### The band gaps of crystals that contain aluminium

Calculations with HSE06 in VASP 6.6.1 give the band gaps of the 11 crystals that contain aluminium listed below. All calculations start from structures that had been relaxed with r2SCAN. Mean atomic masses are given by the formula of each crystal and are not results of the calculations.

```
crystal            band gap (eV)  mean atomic mass (u)
AlIn3B2N6 (Cm)             1.727                  39.8
AlGa6InN8 (Cm)             2.848                  42.0
Y2ScAlO6 (P4/mmm)          3.895                  34.6
Al2TeC (I-42d)             1.407                  48.4
Al2GaIn2N5 (R3m)           1.837                  42.3
ScAlO3 (Cm)                4.911                  24.0
AlIn3N4 (Cm)               1.432                  53.4
Al3Ga2As5 (R3m)            1.908                  59.5
AlIn2AsP2 (I-4m2)          1.695                  65.6
Al4GaSb3As2 (Cm)           1.153                  69.3
Al3GaSb2As2 (Pm)           1.121                  68.0
```

Crystals with a higher mean atomic mass mostly have a smaller band gap. Al3Ga2As5 and AlIn3B2N6 go against the tendency. With 59.5 u against 39.8 u, the mean atomic mass of Al3Ga2As5 is higher, while its band gap, 1.908 eV, is larger than that of AlIn3B2N6, 1.727 eV. AlIn2AsP2 and Al2TeC also break the trend. The mean atomic mass of AlIn2AsP2 is higher (65.6 u vs. 48.4 u), but its band gap is larger (1.695 eV vs. 1.407 eV). The largest band gap belongs to ScAlO3 (4.911 eV), the smallest band gap to Al3GaSb2As2 (1.121 eV). Among the 4 crystals that contain arsenic, the mean band gap is 1.469 eV. The other crystals give a mean of 2.580 eV.